The Fermi velocity and density of states near the Fermi level of 12 crystals of space group I4/mmm are given in the table below. None of these values is measured: each was calculated with WC in SIESTA.

| crystal | mean Fermi velocity (×10⁵ m/s) | DOS within 0.2 eV of the Fermi level (states/eV per atom) |
|---|---|---|
| TiSi2 | 4.4 | 0.757 |
| HfPt2 | 4.1 | 0.572 |
| Sn | 15.0 | 0.539 |
| Na | 11.4 | 0.432 |
| Mg | 10.7 | 0.421 |
| LaC2 | 7.6 | 0.328 |
| MgCu2 | 10.5 | 0.306 |
| AgAu3 | 12.6 | 0.267 |
| YC2 | 9.5 | 0.255 |
| LiAu3 | 11.3 | 0.224 |
| VAl3 | 2.2 | 0.207 |
| TaAl3 | 3.5 | 0.156 |

Sn comes out with the highest Fermi velocity in the table, 15.0 ×10⁵ m/s, whilst VAl3 has the lowest Fermi velocity, 2.2 ×10⁵ m/s. No clear trend links the density of states near the Fermi level to the Fermi velocity in this set of results.